### Point defects in crystals that contain zinc: maximum gap near the Fermi level and maximum atomic spin moment

Below are maximum gap near the Fermi level and maximum atomic spin moment for 10 point defects in crystals that contain zinc, as obtained from calculations with PBE+D3(BJ) in SIESTA. Structures used here come from an earlier relaxation with PBE.

```
crystal      crystal structure                                            defect  max. gap near the Fermi level (eV)  max. spin moment of an atom (μB)
MgZn2Cd3S6                  Cm  S-on-Cd antisite (site 3 of 3), cell of 24 atoms                               0.492                             0.854
ZnIn2S4                 spinel               Zn-on-In antisite, cell of 28 atoms                               1.094                             0.115
MgZnSn4O10                Amm2                        Ga-doped, cell of 48 atoms                               1.233                             0.133
ZnSnO3                     R-3                        Al-doped, cell of 40 atoms                               1.451                             0.102
MgZn2O3                     Cm        Zn vacancy (site 1 of 4), cell of 23 atoms                               1.687                             0.443
Li4ZnH3N3                 Imm2                                           16.7% C                               1.766                             0.542
ZnCO3                     R-3c                        Au-doped, cell of 30 atoms                               2.123                             0.498
Cs6ZnCdBr10              I-42m                 Cs interstitial, cell of 37 atoms                               2.254                             0.493
Mg5ZnO6                   P2/m                         N-doped, cell of 24 atoms                               2.353                             0.605
MgZnAl4O8                F-43m                      Al vacancy, cell of 27 atoms                               3.591                             0.443
```

The largest maximum gap near the Fermi level in the table belongs to the Al vacancy in MgZnAl4O8 (3.591 eV), the smallest to the S-on-Cd antisite in MgZn2Cd3S6 (0.492 eV). No clear relation between maximum gap near the Fermi level and maximum atomic spin moment is seen in this table.